# Table of densities of states near the Fermi level for crystals of three elements

This section reports densities of states near the Fermi level of 8 crystals of three elements, computed with PBE in GPAW. The input structures were relaxed with PBEsol prior to this work. The mean atomic mass is not a calculated quantity. It follows directly from the chemical formula.

```
crystal            DOS within 0.2 eV of the Fermi level (states/eV per atom)  mean atomic mass (u)
GaCuS2 (P3m1)                                                           0.11                  49.3
Si3GeC2 (Imm2)                                                          0.13                  30.2
Hf2VC3 (I4/mmm)                                                         0.37                  74.0
VMoN2 (Pmm2)                                                            0.47                  43.7
HfMo2N3 (P-3m1)                                                         0.51                  68.7
FeBiS3 (R3m)                                                            0.67                  72.2
NbCo2Ir (P4/mmm)                                                        0.79                 100.7
HfCo2Pt2 (I4/mmm)                                                       0.82                 137.3
```

There is a tendency for the density of states near the Fermi level to be higher in crystals whose mean atomic mass is higher, with some exceptions. A counterexample is Hf2VC3 against HfMo2N3: its mean atomic mass is higher (74.0 u against 68.7 u), but its density of states near the Fermi level of 0.37 states/eV per atom is lower than the 0.51 states/eV per atom of HfMo2N3. Of the crystals listed, HfCo2Pt2 has the highest density of states near the Fermi level, at 0.82 states/eV per atom, and GaCuS2 the lowest, at 0.11 states/eV per atom.